# Table of minimum direct gap, electron affinity and ionisation energy: sheets that contain sulfur

Here we compare 7 sheets that contain sulfur by their minimum direct gap, electron affinity and ionisation energy. The values are not measured but calculated, with optB88-vdW in SIESTA. The calculations use structures that had previously been relaxed with PBE+D3(BJ).

```
crystal          form  minimum direct gap (eV)  electron affinity (eV)  ionisation energy (eV)
SnS2         3 layers                      1.7                    5.37                    6.76
In2SeS   single layer                      1.8                    4.57                    6.32
WMo2S6   single layer                      1.7                    4.42                    6.13
HfS3     single layer                      1.2                    4.92                    5.99
SnP2S6       2 layers                      1.2                    5.00                    6.16
GaS          2 layers                      2.2                    3.89                    6.06
Zr3HfS8  single layer                      1.1                    5.39                    6.44
```

Looking down the column for electron affinity, we find the largest value for Zr3HfS8 (5.39 eV) and the smallest for GaS (3.89 eV). By and large, the minimum direct gap falls as the electron affinity rises in this table, so that a larger electron affinity usually means a smaller minimum direct gap. Compare SnS2 with HfS3. The electron affinity of SnS2 is 5.37 eV, that of HfS3 4.92 eV, and yet the minimum direct gap of SnS2 (1.7 eV) is larger than that of HfS3 (1.2 eV). The electron affinity of SnS2 (5.37 eV) is close to that of Zr3HfS8 (5.39 eV). Their minimum direct gap, however, differs clearly: 1.7 eV against 1.1 eV.